### Crystals that contain arsenic: band gap and transverse speed of sound

Listed below are 8 crystals that contain arsenic together with their band gap and transverse speed of sound. These values were obtained from calculations with PBEsol+D3(BJ) performed in VASP.

```
crystal     structure  band gap (eV)  transverse speed of sound (km/s)
Al4As3P          Amm2          1.130                               3.4
In4SbAs3        P-43m          0.000                               2.0
Al4SbAs3        P-43m          0.607                               3.0
GaAs      zinc blende          0.650                               2.8
Al4AsP3         P-43m          1.098                               4.0
Sr3BiAs         Pm-3m          0.000                               2.2
Al4As3P         P-43m          1.176                               3.4
TlAs      zinc blende          0.000                               1.6
```

A tendency was apparent for the band gap to be larger in crystals whose transverse speed of sound was higher. This did not hold for Al4AsP3 and Al4As3P (P-43m). The transverse speed of sound of Al4AsP3, 4.0 km/s, exceeded that of Al4As3P (P-43m), 3.4 km/s, but the band gap of Al4AsP3 was smaller, at 1.098 eV against 1.176 eV. Separating the 4 crystals that contain aluminium from the others gave a mean transverse speed of sound of 3.5 km/s for the former and 2.1 km/s for the latter. The transverse speed of sound ranged from 1.6 km/s for TlAs to 4.0 km/s for Al4AsP3.